## Calculated formation energy and maximum zone-centre phonon frequency without LO shift for crystals of space group Amm2

We calculated the formation energy and maximum zone-centre phonon frequency without LO shift of 10 crystals of space group Amm2 with PBE in VASP, and the table collects the results.

```
crystal      formation energy (eV/atom)  max. phonon at Γ, no LO shift (cm⁻¹)
Li2TaNbO6                         -2.55                                861.20
Li2NbSbO6                         -1.95                                849.17
Ba2HfTiO6                         -3.24                                680.82
CaZn3O4                           -1.73                                562.52
PbZrO3                            -2.50                                531.22
AlGa3SbP3                         -0.31                                428.44
TiTaGe2                           -0.29                                301.28
NiPdGe                            -0.39                                268.51
Ge7Pb                              0.11                                255.17
Ga3InSb2As2                       -0.19                                219.48
```

A higher formation energy tends to go with a lower maximum zone-centre phonon frequency without LO shift in this table. Li2TaNbO6 and Ba2HfTiO6 go against this tendency: Li2TaNbO6 has the higher formation energy (-2.55 eV/atom against -3.24 eV/atom), yet its maximum zone-centre phonon frequency without LO shift, 861.20 cm⁻¹, is higher than that of Ba2HfTiO6, 680.82 cm⁻¹. A mean formation energy of -2.39 eV/atom holds for the 5 crystals that contain oxygen, against -0.21 eV/atom for the rest.

Whether every crystal listed here can actually be made is not settled by these calculations, and some are purely hypothetical.